Using PBE in VASP, we calculated the defect formation energy and outward shift of the neighbours of 11 point defects in crystals that contain scandium, which the table below summarizes.

<table>
<tr><th>crystal</th><th>crystal structure</th><th>defect</th><th>defect formation energy (eV)</th><th>mean outward shift of neighbours (Å)</th></tr>
<tr><td>SrSc2HfGe2</td><td>I4mm</td><td>Sc-on-Sr antisite, cell of 30 atoms</td><td>-0.566</td><td>-0.22</td></tr>
<tr><td>Sc4Ir7Si6</td><td>Im-3m</td><td>Sc-on-Si antisite, cell of 34 atoms</td><td>1.230</td><td>0.08</td></tr>
<tr><td>LaScH4</td><td>R-3m</td><td>H vacancy (4-fold site), cell of 23 atoms</td><td>1.239</td><td>0.05</td></tr>
<tr><td>YSc3AlN5</td><td>R3m</td><td>N vacancy (site 3 of 5), cell of 29 atoms</td><td>2.611</td><td>0.11</td></tr>
<tr><td>ScTaO4</td><td>Cmmm</td><td>Sc-on-Ta antisite, cell of 24 atoms</td><td>3.124</td><td>0.10</td></tr>
<tr><td>ScGa3O6</td><td>P-3m1</td><td>O vacancy (next to 4 Ga), cell of 29 atoms</td><td>4.320</td><td>0.03</td></tr>
<tr><td>Sc2GaInN4</td><td>Cmmm</td><td>Ga vacancy, cell of 31 atoms</td><td>4.425</td><td>0.18</td></tr>
<tr><td>Sc4AlN5</td><td>C2/m</td><td>Sc vacancy (site 1 of 2), cell of 29 atoms</td><td>8.902</td><td>0.14</td></tr>
<tr><td>Sc5InN6</td><td>Cmmm</td><td>Sc vacancy (site 3 of 3), cell of 23 atoms</td><td>8.908</td><td>0.14</td></tr>
<tr><td>Sc4GaInN6</td><td>C2/m</td><td>Sc vacancy (site 2 of 2), cell of 23 atoms</td><td>8.957</td><td>0.11</td></tr>
<tr><td>Y3Sc2AlN6</td><td>P3m1</td><td>Sc vacancy (site 2 of 2), cell of 35 atoms</td><td>9.312</td><td>0.17</td></tr>
</table>

A larger outward shift of the neighbours is, in most cases, accompanied by a higher defect formation energy. The Ga vacancy in Sc2GaInN4 departs from this trend. Its outward shift of the neighbours is larger than that of the Sc vacancy in Sc4GaInN6 (0.18 Å against 0.11 Å), yet its defect formation energy is lower (4.425 eV against 8.957 eV). The largest outward shift of the neighbours in the set belongs to the Ga vacancy in Sc2GaInN4, at 0.18 Å, while the Sc-on-Sr antisite in SrSc2HfGe2 has the smallest outward shift of the neighbours, at -0.22 Å.

Energies are given for neutral defects, with the pure elements as the source and sink of exchanged atoms.